### Values of mean nearest-neighbour distance, lattice parameter c, formation energy and lattice parameter b in crystals of space group Pm that contain carbon

For 8 crystals of space group Pm that contain carbon, the table reports the mean nearest-neighbour distance, lattice parameter c, formation energy and lattice parameter b as calculated with PBE+D3(BJ) in CP2K.

| crystal | mean nearest-neighbour distance (Å) | c (Å) | formation energy (eV/atom) | b (Å) |
|---|---|---|---|---|
| Si4GeSnC2 | 2.046 | 7.23 | 0.3231 | 3.6109 |
| Ge5Sn2C5 | 1.972 | 8.00 | 0.6967 | 3.3342 |
| Si2Ge5C5 | 1.889 | 8.20 | 0.4738 | 3.2990 |
| SiGe5SnC5 | 1.939 | 8.38 | 0.6875 | 3.2706 |
| AlGa3C2O2 | 1.930 | 5.76 | -0.6659 | 3.2680 |
| AlGaCO | 1.923 | 5.69 | -0.8086 | 3.2622 |
| Al3GaC2O2 | 1.919 | 5.62 | -0.9730 | 3.2399 |
| Si5GeSnC5 | 1.953 | 8.25 | 0.2615 | 3.1369 |

The table shows a tendency for the lattice parameter c to be larger when the formation energy is higher. One exception involves Ge5Sn2C5 and Si5GeSnC5. The formation energy of Ge5Sn2C5 (0.6967 eV/atom) exceeds that of Si5GeSnC5 (0.2615 eV/atom), while its lattice parameter c (8.00 Å) is smaller than that of Si5GeSnC5 (8.25 Å). Averaged over the 5 crystals that contain germanium, the lattice parameter c is 8.01 Å. The remaining crystals average 5.69 Å. The table places SiGe5SnC5 at the top in lattice parameter c with 8.38 Å and Al3GaC2O2 at the bottom with 5.62 Å.